Bulk modulus, Poisson's ratio and shear modulus of crystals that contain tellurium

Below are the bulk modulus, Poisson's ratio and shear modulus of 7 crystals that contain tellurium. None of these numbers are measured. They come from MACE-MPA-0 calculations done in MACE.

| crystal | structure | bulk modulus (GPa) | Poisson's ratio | shear modulus (GPa) |
|---|---|---|---|---|
| Sr2CuTeO6 | Fm-3m | 116.05 | 0.33 | 45 |
| Cd3HgTe2S2 | P3m1 | 38.82 | 0.35 | 13 |
| Sn3Te2S | P-3m1 | 42.41 | 0.29 | 20 |
| TlAgTe | Pnma | 30.97 | 0.38 | 8 |
| Ba2Te3 | I4_1md | 27.50 | 0.31 | 12 |
| B2TeC | I-42d | 173.35 | 0.24 | 107 |
| LaYTe3 | P3m1 | 39.78 | 0.38 | 10 |

If you compare Poisson's ratios and shear moduli, the crystals with the higher Poisson's ratios mostly have the lower shear moduli. An example that does not fit is Sr2CuTeO6 against Sn3Te2S: 0.33 against 0.29 in Poisson's ratio, but 45 GPa against 20 GPa in shear modulus, so the shear modulus of Sr2CuTeO6 is higher.